### Density of states near the Fermi level and maximum atomic spin moment of point defects in crystals that contain vanadium

Here are 17 point defects in crystals that contain vanadium. For each one the table gives the density of states near the Fermi level and maximum atomic spin moment. These are calculated values, from LDA runs in SIESTA. The structures were relaxed beforehand with PBE+D3(BJ).

```
crystal   crystal structure                                                                defect  DOS within 0.4 eV of the Fermi level (states/eV per atom)  max. spin moment of an atom (μB)
VSe2              CdI2 type  As-doped, +1.5% biaxial strain in the (0001) plane, cell of 24 atoms                                                        0.7                             0.068
VWS4                  P-6m2                             S vacancy (next to 3 V), cell of 23 atoms                                                        0.2                             0.001
VWSe2S2                P3m1                                            Sb-doped, cell of 24 atoms                                                        0.5                             0.491
ZrVS4                 P-6m2    As-doped, +1% biaxial strain in the (0001) plane, cell of 24 atoms                                                        0.6                             0.419
VMoS4                 P-6m2                                            Br-doped, cell of 24 atoms                                                        0.3                             0.001
VW2MoS8                Pmm2                                            Al-doped, cell of 24 atoms                                                        0.4                             0.001
NbVSnS6                  Cm                    S vacancy (next to 2 Sn and 1 V), cell of 26 atoms                                                        0.5                             0.002
VWO4                  P-6m2                                             F-doped, cell of 24 atoms                                                        0.3                             0.103
VWMo2S8                Imm2                             S vacancy (site 2 of 4), cell of 23 atoms                                                        0.3                             0.001
VWTe2S2               P-6m2                                            Se-doped, cell of 24 atoms                                                        0.5                             0.369
VSnS4                  P2/m                                            Sb-doped, cell of 24 atoms                                                        0.5                             0.666
VSbS4                 P-6m2                                            Ti-doped, cell of 24 atoms                                                        0.6                             0.664
VMoSeS3                P3m1                                            Bi-doped, cell of 24 atoms                                                        0.4                             0.000
VMoSe3S                P3m1                                    V-on-Mo antisite, cell of 24 atoms                                                        0.5                             0.696
V2TeSeS2               P3m1                                                              12.5% Sc                                                        0.8                             0.804
VWSeS3                 P3m1                                            Te-doped, cell of 24 atoms                                                        0.4                             0.000
VMoSe2S2               P3m1                                            Bi-doped, cell of 24 atoms                                                        0.6                             0.399
```

Compare the maximum atomic spin moment with the density of states near the Fermi level. In most cases the crystal whose maximum atomic spin moment is larger also has the higher density of states near the Fermi level. Sb-doped VSnS4 and As-doped VSe2 break the pattern. With 0.666 μB against 0.068 μB, Sb-doped VSnS4 has the larger maximum atomic spin moment. Its density of states near the Fermi level of 0.5 states/eV per atom is lower than the 0.7 states/eV per atom of As-doped VSe2.